**Results: change in volume per atom, distance to the site's neighbours and substitution energy for point defects in crystals that contain selenium**

For 9 point defects in crystals that contain selenium I calculated the change in volume per atom, distance to the site's neighbours and substitution energy with rev-vdW-DF2, using VASP 6.6.1. The results are in the table.

| crystal | crystal structure | defect | change in volume (%) | mean distance to neighbours (Å) | substitution energy (eV) |
|---|---|---|---|---|---|
| HfTiSe2S2 | P2/m | Sb-doped, cell of 24 atoms | 2.605 | 2.704 | 3.48 |
| ZrSnSeS3 | P3m1 | I-doped, cell of 24 atoms | 1.510 | 2.964 | -0.01 |
| InSe | P6_3/mmc | Lu-doped, cell of 32 atoms | 0.143 | 2.766 | -1.40 |
| TaTeSe | P-6m2 | Nb-doped, cell of 24 atoms | -0.106 | 2.807 | -0.42 |
| Hf2SeS3 | P3m1 | Cl-doped, cell of 24 atoms | -0.156 | 2.661 | -0.01 |
| TaWSe2S2 | P3m1 | Cl-doped, cell of 24 atoms | -1.513 | 2.507 | 0.83 |
| SnPbSeS | P3m1 | P-doped, cell of 36 atoms | -2.063 | 2.729 | 1.20 |
| ZrSnSe3S | P3m1 | Al-doped, cell of 24 atoms | -2.121 | 2.598 | -0.66 |
| ZrSe2 | CdI2 type | V-doped, cell of 27 atoms | -2.748 | 2.572 | 2.61 |

- Of all entries, Sb-doped HfTiSe2S2 comes out with the largest change in volume per atom (2.605 %). The smallest change in volume per atom is that of V-doped ZrSe2, at -2.748 %.
- As a rule in this table, a larger change in volume per atom goes together with a larger distance to the site's neighbours.
- Sb-doped HfTiSe2S2 and Nb-doped TaTeSe go against this. Sb-doped HfTiSe2S2 has the larger change in volume per atom of the two, 2.605 % compared with -0.106 %, but its distance to the site's neighbours, 2.704 Å, is smaller than the 2.807 Å of Nb-doped TaTeSe.
- Cl-doped Hf2SeS3 and P-doped SnPbSeS also go against the trend: Cl-doped Hf2SeS3 has the larger change in volume per atom (-0.156 % against -2.063 %), yet its distance to the site's neighbours is smaller, 2.661 Å against 2.729 Å for P-doped SnPbSeS.